For 9 crystals that contain phosphorus, the band gap and volume per atom were calculated in VASP at the r2SCAN level and are listed in the table.

| crystal | band gap (eV) | volume per atom (Å³) |
|---|---|---|
| Y4P2S3 (P-6m2) | 0.0 | 24.87 |
| AlGaIn2P4 (Cm) | 1.7 | 22.87 |
| CuAgP2Se2 (Pmc2_1) | 0.0 | 21.04 |
| AlGa2P3 (I-4m2) | 1.9 | 20.32 |
| Al4As3P (Pm-3m) | 0.0 | 17.63 |
| Ga3P2N (P3m1) | 0.0 | 17.21 |
| MoP (rock salt) | 0.0 | 15.06 |
| Al5GaAsPN4 (P3) | 1.1 | 13.70 |
| B6PN5 (Cm) | 1.7 | 6.83 |

The largest volume per atom in the table belongs to Y4P2S3 (24.87 Å³), the smallest to B6PN5 (6.83 Å³). Knowing the volume per atom of a crystal in this table says little about its band gap.

Whether all of these crystals can actually be made is not settled by calculations like these. Some exist only on paper.